Listed below are 7 crystals of space group Pm with their minimum optical phonon frequency, volume per atom and maximum zone-centre phonon frequency without LO shift, all calculated in SevenNet with SevenNet-l3i5.

```
crystal	min. optical phonon at Γ (cm⁻¹)	volume per atom (Å³)	max. phonon at Γ, no LO shift (cm⁻¹)
CoPtSiGe	51.48	14.18	351
Zr2TiWO8	-199.99	12.43	726
ScAl3O6	-45.42	15.02	1095
Cd3HgSeS3	27.14	27.35	262
CdGeH2O4	101.31	9.39	2739
CoPt3Ge4	43.24	15.92	244
PtRu3SiGe3	73.79	15.10	351
```

- The volume per atom ranges from 9.39 Å³ for CdGeH2O4 to 27.35 Å³ for Cd3HgSeS3.
- A larger volume per atom mostly goes with a lower maximum zone-centre phonon frequency without LO shift.
- ScAl3O6 runs against this: its volume per atom is larger than that of CoPtSiGe (15.02 Å³ against 14.18 Å³), yet its maximum zone-centre phonon frequency without LO shift is higher (1095 cm⁻¹ against 351 cm⁻¹).
- The 3 crystals that contain oxygen have a mean volume per atom of 12.28 Å³. The others average 18.14 Å³.

A negative phonon frequency in this table represents an imaginary mode. The structure with such a mode is not stable in its present form.